# Calculated transverse speed of sound, minimum direct gap and mean nearest-neighbour distance of crystals that contain magnesium

For 10 crystals that contain magnesium, I ran WC calculations in SIESTA and collected the transverse speed of sound, minimum direct gap and mean nearest-neighbour distance in the table below.

| crystal | transverse speed of sound (km/s) | minimum direct gap (eV) | mean nearest-neighbour distance (Å) |
|---|---|---|---|
| MgGeN2 (R-3m) | 5.329 | 2.5 | 2.102 |
| MgO (rock salt) | 5.958 | 4.4 | 2.122 |
| CaMg2N2 (P-3m1) | 5.065 | 2.0 | 2.221 |
| MgZrN2 (R-3m) | 5.063 | 2.0 | 2.237 |
| MgSnN2 (R-3m) | 4.455 | 1.8 | 2.250 |
| Mg3SO2 (P-3m1) | 5.014 | 0.2 | 2.261 |
| MgS (wurtzite) | 2.837 | 3.3 | 2.464 |
| MgHgSe2 (P3m1) | 1.466 | 0.4 | 2.624 |
| Mg2TeSe (R3m) | 1.915 | 1.7 | 2.648 |
| MgTe (wurtzite) | 1.696 | 2.5 | 2.794 |

There is a tendency for the transverse speed of sound to be lower where the mean nearest-neighbour distance is larger. The trend breaks for MgO and MgGeN2. Although MgO has the larger mean nearest-neighbour distance of the two (2.122 Å and 2.102 Å), its transverse speed of sound is higher, at 5.958 km/s against 5.329 km/s. Of these crystals, 4 contain nitrogen. Their mean transverse speed of sound is 4.978 km/s, while the others have a mean of 3.148 km/s.